Each of the 9 single layers below is given with its ionisation energy, electron affinity and minimum direct gap. These were calculated with vdW-DF-cx in SIESTA 5.4.2. The geometries come from an earlier relaxation with r2SCAN+D3(BJ).

| crystal | ionisation energy (eV) | electron affinity (eV) | minimum direct gap (eV) |
|---|---|---|---|
| Hf4Se3S5 | 6.1 | 5.2 | 0.948 |
| BiSb5Te9 | 5.1 | 4.3 | 0.989 |
| In6Se5S | 6.1 | 4.4 | 1.771 |
| Zr3Hf2S10 | 6.4 | 5.2 | 1.163 |
| HfSn2SeS5 | 6.4 | 5.7 | 1.284 |
| AlTe | 4.9 | 3.0 | 2.037 |
| Hf2Se3S | 5.9 | 5.1 | 0.740 |
| ZrHf2Se2S4 | 6.0 | 5.1 | 0.960 |
| GaSe | 5.7 | 3.5 | 2.308 |

The electron affinity ranges from 3.0 eV for AlTe to 5.7 eV for HfSn2SeS5. Crystals with a larger electron affinity mostly have a higher ionisation energy too. Not every pair fits. For Hf2Se3S the electron affinity is 5.1 eV, for In6Se5S it is 4.4 eV, so Hf2Se3S has the larger electron affinity. Its ionisation energy, 5.9 eV, is still lower than that of In6Se5S, 6.1 eV. Of these crystals, 6 contain sulfur. Their mean electron affinity is 5.1 eV, against 3.6 eV for the others.